The table gives density of states near the Fermi level, change in volume per atom and distance to the site's neighbours of 16 point defects in crystals that contain nitrogen. These are calculated values, obtained with r2SCAN in VASP 6.6.1.

| crystal | crystal structure | defect | DOS within 0.4 eV of the Fermi level (states/eV per atom) | change in volume (%) | mean distance to neighbours (Å) |
|---|---|---|---|---|---|
| Zr2TaNbN4 | Pmm2 | Pb-doped, cell of 32 atoms | 0.335 | 3.08 | 2.4400 |
| TaNbN | P31m | As-doped, cell of 27 atoms | 0.413 | 4.77 | 2.3961 |
| Hf2Ti4C3N3 | Cm | 25% Fe | 0.290 | -2.38 | 2.1553 |
| Zr3HfCN3 | I4mm | 16.7% O | 0.266 | 0.22 | 2.3795 |
| HfTi2N3 | I4/mmm | O-doped, cell of 30 atoms | 0.379 | 0.17 | 2.2717 |
| ScTiN2 | P4/mmm | Pb-doped, cell of 32 atoms | 0.323 | 2.45 | 2.2596 |
| Na2BrN | P-6m2 | C-doped, cell of 32 atoms | 0.274 | 1.27 | 1.2087 |
| Ti5NbN6 | P-3m1 | 4.17% C | 0.403 | 0.33 | 2.1057 |
| Ti4CN3 | Cmmm | 16.7% F | 0.333 | 2.69 | 2.2953 |
| Ta2NbN3 | P-6 | Pb-doped, cell of 36 atoms | 0.172 | 3.23 | 2.3967 |
| Zr3NbN4 | I4/mmm | 6.25% O | 0.375 | 0.24 | 2.3829 |
| In2PN | R3m | S-doped, cell of 28 atoms | 0.076 | 4.04 | 2.6724 |
| TaNb5N6 | R32 | 20% Bi | 0.304 | 7.16 | 2.4633 |
| HfN | rock salt | 6.25% Cd | 0.272 | 1.07 | 2.3306 |
| Zr3Hf2TaN6 | P3m1 | 25% Nb | 0.315 | -0.65 | 2.2332 |
| Ta3Nb5N8 | P3m1 | 12.5% O | 0.191 | 0.59 | 2.3083 |

Sorting by distance to the site's neighbours roughly sorts by change in volume per atom too. A larger distance to the site's neighbours mostly means a larger change in volume per atom. Zr3HfCN3 with 16.7% O and Pb-doped ScTiN2 go against this. Zr3HfCN3 with 16.7% O has the larger distance to the site's neighbours (2.3795 Å against 2.2596 Å), yet its change in volume per atom is smaller: 0.22 % against 2.45 %. The distance to the site's neighbours ranges from 1.2087 Å for C-doped Na2BrN to 2.6724 Å for S-doped In2PN. As-doped TaNbN (2.3961 Å) and Zr3NbN4 with 6.25% O (2.3829 Å) are close in distance to the site's neighbours. Their change in volume per atom values, 4.77 % and 0.24 %, are well apart.